## Crystals that contain bismuth: effective electron mass, density, minimum direct gap and volume per atom

The table lists the effective electron mass, density, minimum direct gap and volume per atom of 12 crystals that contain bismuth, calculated with r2SCAN in VASP.

| crystal | structure | electron mass (mₑ) | density (g/cm³) | minimum direct gap (eV) | volume per atom (Å³) |
|---|---|---|---|---|---|
| K5Sr2Bi3 | I4/mmm | 0.133 | 3.8 | 0.4 | 43.86 |
| Sr6BiAsN2 | Fm-3m | 0.249 | 5.0 | 0.7 | 27.56 |
| Ba4BiPSe | I4mm | 0.158 | 4.7 | 0.7 | 44.05 |
| Li3LaBiP | P3m1 | 0.422 | 5.2 | 1.2 | 21.21 |
| LiBiTe2 | R-3m | 0.187 | 6.6 | 1.5 | 29.79 |
| YCu3Bi2O6 | C2/m | 1.534 | 6.6 | 1.9 | 16.54 |
| NbPb2BiO6 | Amm2 | 0.583 | 7.9 | 2.2 | 16.99 |
| LaBiO3 | P-3m1 | 0.856 | 8.3 | 3.0 | 15.87 |
| SrTa2Bi2O9 | I4/mmm | 0.469 | 8.9 | 3.2 | 13.49 |
| Sn2Bi2O7 | Fd-3m | 0.396 | 8.5 | 3.5 | 13.68 |
| AlBiO3 | R3m | 0.319 | 8.4 | 3.5 | 11.18 |
| BiCl3 | P6_3/m | 0.779 | 5.0 | 3.6 | 26.39 |

At 8.9 g/cm³, the density of SrTa2Bi2O9 is the highest in the set. K5Sr2Bi3 has the lowest, 3.8 g/cm³. The volume per atom and the density mostly move in opposite directions across the table. Compare LiBiTe2 and BiCl3. The volume per atom of LiBiTe2 is larger, 29.79 Å³ against 26.39 Å³, yet its density of 6.6 g/cm³ is higher than the 5.0 g/cm³ of BiCl3. Density is mean atomic mass divided by volume per atom. For LiBiTe2 the mean atomic mass is 117.8 u, against 78.8 u for BiCl3, and this is enough to make LiBiTe2 the denser crystal although its volume per atom is larger. Crystals that contain oxygen, 6 in all, average 8.1 g/cm³ in density, against 5.0 g/cm³ for the remainder.